### Summary of maximum gap near the Fermi level and maximum atomic spin moment for sulfur-doped crystals that contain chlorine

For 10 sulfur-doped crystals that contain chlorine we calculated the maximum gap near the Fermi level and maximum atomic spin moment with r2SCAN, running GPAW, and the results are summarised below.

```
crystal      crystal structure                     defect  max. gap near the Fermi level (eV)  max. spin moment of an atom (μB)
Na4AgCl5                  Immm  S-doped, cell of 30 atoms                                2.72                              0.20
Mg4AsBr3Cl2              P-62m  S-doped, cell of 30 atoms                                1.49                              0.25
CdHClO                  P6_3mc  S-doped, cell of 32 atoms                                1.98                              0.40
SrCl2                 fluorite  S-doped, cell of 24 atoms                                4.91                              0.41
Li3BrCl2                  Immm  S-doped, cell of 30 atoms                                4.80                              0.42
NaCl                 rock salt  S-doped, cell of 32 atoms                                4.73                              0.44
SrClF                   P4/nmm  S-doped, cell of 24 atoms                                4.21                              0.45
BaClF                   P4/nmm  S-doped, cell of 24 atoms                                3.81                              0.45
CsMgCl3               P6_3/mmc  S-doped, cell of 30 atoms                                4.17                              0.46
MnH4Cl2O2                 C2/m  S-doped, cell of 36 atoms                                1.37                              4.45
```

The values give no clear sign that maximum atomic spin moment and maximum gap near the Fermi level are connected in this set. At the top end, S-doped MnH4Cl2O2 reaches a maximum atomic spin moment of 4.45 μB, and at the bottom end S-doped Na4AgCl5 has 0.20 μB.